# The mean nearest-neighbour distance and density of states near the Fermi level of films that contain silicon

This table collects the mean nearest-neighbour distance and density of states near the Fermi level of 15 films that contain silicon. Each value was calculated in VASP with PBEsol.

```json
[
  {"crystal": "Ta2WMoSi8(010)", "crystal structure": "Cmm2", "film": "4.0 Å", "mean nearest-neighbour distance (Å)": 2.491, "DOS within 0.2 eV of the Fermi level (states/eV per atom)": 0.99},
  {"crystal": "HfTiSi2(11-20)", "crystal structure": "R-3m", "film": "5.7 Å", "mean nearest-neighbour distance (Å)": 2.510, "DOS within 0.2 eV of the Fermi level (states/eV per atom)": 0.82},
  {"crystal": "CoNiPt2Si2(11-20)", "crystal structure": "R3m", "film": "3.8 Å", "mean nearest-neighbour distance (Å)": 2.258, "DOS within 0.2 eV of the Fermi level (states/eV per atom)": 0.78},
  {"crystal": "BeOs2Si(110)", "crystal structure": "Heusler", "film": "8.1 Å", "mean nearest-neighbour distance (Å)": 2.446, "DOS within 0.2 eV of the Fermi level (states/eV per atom)": 0.73},
  {"crystal": "HfReSi(10-10)", "crystal structure": "P-62m", "film": "6.0 Å", "mean nearest-neighbour distance (Å)": 2.537, "DOS within 0.2 eV of the Fermi level (states/eV per atom)": 0.62},
  {"crystal": "TiSi2(001)", "crystal structure": "–", "film": "11 Å, Ti at the surface", "mean nearest-neighbour distance (Å)": 2.515, "DOS within 0.2 eV of the Fermi level (states/eV per atom)": 0.59},
  {"crystal": "NiSi(100)", "crystal structure": "–", "film": "8 Å, Si at the surface", "mean nearest-neighbour distance (Å)": 2.262, "DOS within 0.2 eV of the Fermi level (states/eV per atom)": 0.58},
  {"crystal": "TaWSi2Ge2(010)", "crystal structure": "Amm2", "film": "9.3 Å", "mean nearest-neighbour distance (Å)": 2.590, "DOS within 0.2 eV of the Fermi level (states/eV per atom)": 0.57},
  {"crystal": "TiPt4Si2Ge(100)", "crystal structure": "–", "film": "10 Å, Ti at the surface", "mean nearest-neighbour distance (Å)": 2.446, "DOS within 0.2 eV of the Fermi level (states/eV per atom)": 0.47},
  {"crystal": "NbWSi4(100)", "crystal structure": "C2/m", "film": "16.0 Å", "mean nearest-neighbour distance (Å)": 2.583, "DOS within 0.2 eV of the Fermi level (states/eV per atom)": 0.44},
  {"crystal": "Ni2SiGe(010)", "crystal structure": "P2_1/m", "film": "8.5 Å", "mean nearest-neighbour distance (Å)": 2.267, "DOS within 0.2 eV of the Fermi level (states/eV per atom)": 0.42},
  {"crystal": "TaWMo2Si8(010)", "crystal structure": "Cmm2", "film": "11.8 Å", "mean nearest-neighbour distance (Å)": 2.543, "DOS within 0.2 eV of the Fermi level (states/eV per atom)": 0.40},
  {"crystal": "PdPtSi2(010)", "crystal structure": "P2_1/m", "film": "5.3 Å", "mean nearest-neighbour distance (Å)": 2.382, "DOS within 0.2 eV of the Fermi level (states/eV per atom)": 0.39},
  {"crystal": "HfSi(110)", "crystal structure": "NiAs type", "film": "9.7 Å", "mean nearest-neighbour distance (Å)": 2.649, "DOS within 0.2 eV of the Fermi level (states/eV per atom)": 0.34},
  {"crystal": "Si3GeC2(11-20)", "crystal structure": "P3m1", "film": "4.9 Å", "mean nearest-neighbour distance (Å)": 1.899, "DOS within 0.2 eV of the Fermi level (states/eV per atom)": 0.30}
]
```

- With 2.649 Å, the mean nearest-neighbour distance of HfSi(110) is the largest in the table. That of Si3GeC2(11-20), 1.899 Å, is the smallest.
- No clear trend connects the mean nearest-neighbour distance with the density of states near the Fermi level among these crystals.
- CoNiPt2Si2(11-20) and Ni2SiGe(010) differ little in mean nearest-neighbour distance (2.258 Å and 2.267 Å) but markedly in density of states near the Fermi level (0.78 states/eV per atom and 0.42 states/eV per atom).